What follows is a table of 9 crystals that contain cobalt together with their elastic constant C13, Poisson's ratio and elastic constant C44. The values are not measured but calculated, using PET-OMat-S as implemented in UPET 0.3.1.

\begin{tabular}{lrrr}
\hline
crystal & C13 (GPa) & Poisson's ratio & C44 (GPa) \\
\hline
CoAuSn2 (P-3m1) & 65.13 & 0.325 & 48 \\
CoCu2Ag (P-6m2) & 82.87 & 0.355 & 34 \\
Mg2Co3Ni3C2 (P-4m2) & 103.16 & 0.308 & 60 \\
CoNi2Cu2Rh (P3m1) & 103.89 & 0.309 & 67 \\
CdCoO2 (P4/mmm) & 111.52 & 0.343 & 52 \\
Co2NiPt (P4/mmm) & 128.12 & 0.267 & 130 \\
ZrV2Co2 (I4/mmm) & 138.21 & 0.395 & 44 \\
Mn2Fe5Co3 (P4/mmm) & 150.38 & 0.306 & 120 \\
Nb3Co3Si2Ge (P-6) & 159.38 & 0.297 & 125 \\
\hline
\end{tabular}

Comparing the elastic constant C44 with the Poisson's ratio, one finds that a higher elastic constant C44 goes with a lower Poisson's ratio in most of the table. A departure from this tendency is seen for CoNi2Cu2Rh and Mg2Co3Ni3C2. Of the two, CoNi2Cu2Rh has the higher elastic constant C44, 67 GPa compared with 60 GPa, whereas its Poisson's ratio, 0.309, is higher than the 0.308 of Mg2Co3Ni3C2. Grouping the crystals shows a mean Poisson's ratio of 0.295 for the 3 that contain nickel, set against 0.337 for all the others.